The entries in the table are the distance to the site's neighbours and change in volume per atom of 13 point defects in crystals that contain carbon, computed with PET-MAD-S 1.6 in UPET.

```
crystal   crystal structure                      defect  mean distance to neighbours (Å)  change in volume (%)
Ti4CN3                 Pmmm                    8.33% Cl                            2.371                 3.517
Nb2C              CdI2 type                     11.1% S                            2.346                 2.100
Hf3TiC4                C2/m  Zr-doped, cell of 32 atoms                            2.322                 0.318
HfNbWC3                P3m1                     16.7% N                            2.300                -0.024
TaNbCN                   Pm                     12.5% O                            2.274                -0.451
Hf2TlC             P6_3/mmc   N-doped, cell of 32 atoms                            2.266                -0.517
Nb2MoCN2              P-6m2  Ru-doped, cell of 24 atoms                            2.258                 0.695
ZrTaAlC               P-6m2                    12.5% Hf                            2.247                -0.346
Nb2CN                    Pm                     12.5% B                            2.243                 0.474
SiSnC2                P-4m2                       25% N                            2.042                -2.076
TaSiC2                 P3m1                    11.1% Al                            2.038                 0.889
Si4PbC5                 I-4                        5% N                            1.962                -0.562
YC2                  I4/mmm  Ge-doped, cell of 24 atoms                            1.806                 3.227
```

The change in volume per atom does not follow the distance to the site's neighbours in any recognisable way here. If we separate the 3 crystals that contain silicon from the others, their mean distance to the site's neighbours is 2.014 Å against 2.243 Å.

In distance to the site's neighbours, SiSnC2 with 25% N and TaSiC2 with 11.1% Al hardly differ (2.042 Å against 2.038 Å). In change in volume per atom, however, they are well apart, at -2.076 % and 0.889 %. Of the crystals listed, Ti4CN3 with 8.33% Cl has the largest distance to the site's neighbours, 2.371 Å, and Ge-doped YC2 the smallest, 1.806 Å.